## Crystals of space group Imm2: Young's modulus and density

Below are the Young's modulus and density of 12 crystals of space group Imm2. All values were calculated at the PET-OMat-S level with UPET 0.3.1.

| crystal | Young's modulus (GPa) | density (g/cm³) |
|---|---|---|
| MgCd2Se2S | 43.81 | 4.420 |
| Mg7SeS6 | 50.42 | 2.218 |
| ZnHg2SeS2 | 52.86 | 6.564 |
| In3As2P | 70.30 | 5.093 |
| AlGa4Sb5 | 73.38 | 5.053 |
| Al3In2P5 | 101.50 | 3.380 |
| Ga2MoB2 | 129.91 | 6.749 |
| CoNiMoSi6 | 145.21 | 5.028 |
| Si2GeSnC2 | 151.42 | 4.878 |
| VNiCu | 199.18 | 8.134 |
| Nb2AsP | 241.24 | 7.117 |
| Ta2W2CN3 | 522.61 | 15.146 |

Crystals with a higher density tend to have a higher Young's modulus as well, although the trend is not strict. Compare ZnHg2SeS2 with Si2GeSnC2. The density is 6.564 g/cm³ for ZnHg2SeS2 and 4.878 g/cm³ for Si2GeSnC2, so it is higher for ZnHg2SeS2, yet the Young's modulus of ZnHg2SeS2, 52.86 GPa, is lower than the 151.42 GPa of Si2GeSnC2.

A comparison of In3As2P with Al3In2P5 also runs against the trend. With 5.093 g/cm³ against 3.380 g/cm³, In3As2P has the higher density, but its Young's modulus of 70.30 GPa is lower than that of Al3In2P5, which is 101.50 GPa. At the upper end of the density values is Ta2W2CN3 with 15.146 g/cm³. At the lower end is Mg7SeS6 with 2.218 g/cm³.